Density and mean nearest-neighbour distance of crystals that contain cobalt

We used VASP with rMS-RPBEl to calculate the density and mean nearest-neighbour distance of 14 crystals that contain cobalt. The table shows the values.

| crystal | density (g/cm³) | mean nearest-neighbour distance (Å) |
|---|---|---|
| CoTe2 (CdI2 type) | 7.82 | 2.5303 |
| Ta2Co (I4/mcm) | 15.32 | 2.5532 |
| Ti3Co4Ag (R-3m) | 7.81 | 2.4650 |
| NbCo2Ag (Pm-3m) | 9.58 | 2.5484 |
| Ti3Co4Rh (R-3m) | 7.95 | 2.4036 |
| Hf2Co (I4/mcm) | 13.08 | 2.6672 |
| TaCo3 (Cu3Au type) | 12.72 | 2.5465 |
| NbCo2Ag (Heusler) | 9.83 | 2.5950 |
| Ti3Co4Cu (R-3m) | 7.48 | 2.4567 |
| CoSi (CsCl type) | 6.77 | 2.4017 |
| LiCoIrSi (F-43m) | 10.69 | 2.4352 |
| CoMo2 (I4/mcm) | 10.05 | 2.4751 |
| Ti3Co4Pt (R-3m) | 9.40 | 2.4189 |
| LiCo2Si (Heusler) | 6.35 | 2.3505 |

Hf2Co has the largest mean nearest-neighbour distance, at 2.6672 Å, and LiCo2Si the smallest, at 2.3505 Å. The density tends to be higher in crystals whose mean nearest-neighbour distance is larger. CoTe2 and LiCoIrSi go against this tendency. The mean nearest-neighbour distance of CoTe2 is larger (2.5303 Å against 2.4352 Å), yet its density is lower (7.82 g/cm³ against 10.69 g/cm³). Ti3Co4Ag and Ti3Co4Pt are also an exception. Ti3Co4Ag has the larger mean nearest-neighbour distance (2.4650 Å against 2.4189 Å), yet its density is lower (7.81 g/cm³ against 9.40 g/cm³). The mean nearest-neighbour distance of Ta2Co (2.5532 Å) is close to that of NbCo2Ag (Pm-3m) (2.5484 Å). The density, however, is 15.32 g/cm³ for Ta2Co and 9.58 g/cm³ for NbCo2Ag (Pm-3m).